### Point defects in crystals that contain indium: distance to the site's neighbours, change in volume per atom and density of states near the Fermi level

Below you'll find the distance to the site's neighbours, change in volume per atom and density of states near the Fermi level of 6 point defects in crystals that contain indium. Everything was calculated in VASP at the PBEsol level.

```
crystal     crystal structure                      defect  mean distance to neighbours (Å)  change in volume (%)  DOS within 0.4 eV of the Fermi level (states/eV per atom)
GaIn2Te2Se               P3m1                      25% Pb                            3.203                   2.5                                                       0.37
InAg                       Pm                      10% Cd                            3.087                   3.0                                                       0.32
Al2GaInSb4               P222  Ti-doped, cell of 32 atoms                            2.865                   0.1                                                       0.45
MnAlIn                   Fmmm                    12.5% Ge                            2.808                  -0.6                                                       0.63
InAgSe2                  R-3m  Zn-doped, cell of 28 atoms                            2.681                  -1.7                                                       0.40
Ga2InSb2As               P3m1   P-doped, cell of 24 atoms                            2.523                  -0.9                                                       0.10
```

There's a general trend here: the larger the change in volume per atom, the larger the distance to the site's neighbours, more or less. One exception is InAg with 10% Cd against GaIn2Te2Se with 25% Pb: InAg with 10% Cd has the larger change in volume per atom (3.0 % versus 2.5 %), but its distance to the site's neighbours is smaller, 3.087 Å versus 3.203 Å.